Listed below are 10 crystals of space group P4/m that contain gallium with their volume per atom, density, lattice parameter c and formation energy, as obtained from PET-OMat-S calculations in UPET.

```
crystal	volume per atom (Å³)	density (g/cm³)	c (Å)	formation energy (eV/atom)
Ti2Ga3	15.860	6.38	4.01	-0.46
HfTi5Ga4	16.991	6.81	3.32	-0.41
Zn4GaNi5	12.085	8.58	2.79	-0.28
Mg4GaNi5	13.669	5.59	2.96	-0.22
Ta2Ga3	16.503	11.49	4.13	-0.14
GaCd4Ni5	14.688	9.19	2.92	-0.05
Li4GaNi5	11.181	5.81	2.89	-0.05
Ga3Mo2	15.535	8.57	3.71	0.01
GaNi5Hg4	15.064	12.85	2.96	0.10
Ga3W2	15.623	12.26	3.72	0.30
```

For most crystals in the table, a larger volume per atom is accompanied by a larger lattice parameter c. An exception to this tendency is HfTi5Ga4: its volume per atom is larger than that of Ti2Ga3 (16.991 Å³ against 15.860 Å³), yet its lattice parameter c is smaller (3.32 Å against 4.01 Å).